For each of 8 crystals of space group Pm that contain carbon, the following table gives the volume per atom, lattice parameter b and lattice parameter c as calculated with PBE+D3(BJ) in CP2K 2026.2.

```
crystal,volume per atom (Å³),b (Å),c (Å)
Al3GaC2O2,11.706,3.2399,5.6184
AlGaCO,12.051,3.2622,5.6937
Si5GeSnC5,12.377,3.1369,8.2502
AlGa3C2O2,12.394,3.2680,5.7596
Si2Ge5C5,13.252,3.2990,8.2010
SiGe5SnC5,14.151,3.2706,8.3842
Ge5Sn2C5,16.292,3.3342,7.9976
Si4GeSnC2,16.671,3.6109,7.2309
```

Of all entries, Si5GeSnC5 has the smallest lattice parameter b at 3.1369 Å, whereas Si4GeSnC2 reaches 3.6109 Å, the largest lattice parameter b listed. Moving to entries with a larger lattice parameter b, one usually finds that the volume per atom is larger as well. This does not hold for Al3GaC2O2 compared with Si5GeSnC5. With a larger lattice parameter b, 3.2399 Å versus 3.1369 Å, Al3GaC2O2 nonetheless has a smaller volume per atom, 11.706 Å³ versus 12.377 Å³.